### Crystals of three elements: calculated maximum zone-centre phonon frequency without LO shift, linear thermal expansion coefficient at 300 K and bulk modulus

Calculations with UPET 0.3.1 at the PET-OMAD-S level supply the maximum zone-centre phonon frequency without LO shift, linear thermal expansion coefficient at 300 K and bulk modulus of the 10 crystals of three elements assembled in the table.

| crystal | max. phonon at Γ, no LO shift (cm⁻¹) | linear thermal expansion at 300 K (×10⁻⁶/K) | bulk modulus (GPa) |
|---|---|---|---|
| Si2N2O (Cmc2_1) | 1055.5 | 1.47 | 127 |
| LiTaO3 (P6_322) | 847.0 | 9.05 | 184 |
| CoAgO2 (P6_3/mmc) | 647.1 | 7.36 | 176 |
| Ta2MoN3 (P-6m2) | 583.2 | 5.46 | 326 |
| MgZnO2 (P3m1) | 529.8 | 3.68 | 128 |
| HfSiSe (P4/nmm) | 331.7 | 9.58 | 115 |
| LiGaTe2 (I-42d) | 325.4 | 16.65 | 28 |
| LiCoSe2 (R-3m) | 268.9 | 24.25 | 59 |
| ZnNiCu2 (P4/mmm) | 258.7 | 14.43 | 158 |
| TaCu3Te4 (P-43m) | 219.7 | 12.97 | 32 |

In most of these crystals a larger linear thermal expansion coefficient at 300 K is matched by a lower maximum zone-centre phonon frequency without LO shift, although this holds as a tendency rather than a rule. One departure from the trend concerns LiTaO3 and MgZnO2. Although the linear thermal expansion coefficient at 300 K of LiTaO3 is larger, at 9.05 ×10⁻⁶/K compared with 3.68 ×10⁻⁶/K, its maximum zone-centre phonon frequency without LO shift is higher, 847.0 cm⁻¹ against 529.8 cm⁻¹. The largest linear thermal expansion coefficient at 300 K in the set belongs to LiCoSe2 (24.25 ×10⁻⁶/K), and the smallest to Si2N2O (1.47 ×10⁻⁶/K).